This table covers 8 point defects in crystals that contain caesium. Their maximum gap near the Fermi level and maximum shift of a host atom were calculated with PBEsol using the unnamed code.

```json
[
  {"crystal": "Cs3Rb3IBr2Cl3", "crystal structure": "Cmm2", "defect": "Rb interstitial, cell of 37 atoms", "max. gap near the Fermi level (eV)": 4.04, "max. shift of a host atom (Å)": 1.41},
  {"crystal": "CsCN", "crystal structure": "Amm2", "defect": "N vacancy, cell of 35 atoms", "max. gap near the Fermi level (eV)": 2.25, "max. shift of a host atom (Å)": 0.79},
  {"crystal": "CsGdCdTe3", "crystal structure": "Cmcm", "defect": "Te vacancy (3-fold site), cell of 35 atoms", "max. gap near the Fermi level (eV)": 0.54, "max. shift of a host atom (Å)": 0.78},
  {"crystal": "Cs4Au6S5", "crystal structure": "P31m", "defect": "S vacancy (3-fold site), cell of 29 atoms", "max. gap near the Fermi level (eV)": 2.03, "max. shift of a host atom (Å)": 0.50},
  {"crystal": "CsRbO2", "crystal structure": "Imm2", "defect": "Rb interstitial, cell of 33 atoms", "max. gap near the Fermi level (eV)": 1.71, "max. shift of a host atom (Å)": 0.50},
  {"crystal": "ThCs2Cl6", "crystal structure": "P-3m1", "defect": "Cl interstitial, cell of 28 atoms", "max. gap near the Fermi level (eV)": 4.24, "max. shift of a host atom (Å)": 0.46},
  {"crystal": "Cs2AlAgCl6", "crystal structure": "Fm-3m", "defect": "Ag-on-Al antisite, cell of 40 atoms", "max. gap near the Fermi level (eV)": 1.59, "max. shift of a host atom (Å)": 0.23},
  {"crystal": "Cs2PtCl6", "crystal structure": "Fm-3m", "defect": "Cs vacancy, cell of 35 atoms", "max. gap near the Fermi level (eV)": 1.91, "max. shift of a host atom (Å)": 0.04}
]
```

No clear relation between maximum gap near the Fermi level and maximum shift of a host atom appears in this table. Among the 4 crystals that contain chlorine, the maximum gap near the Fermi level averages 2.95 eV. The remaining crystals average 1.63 eV.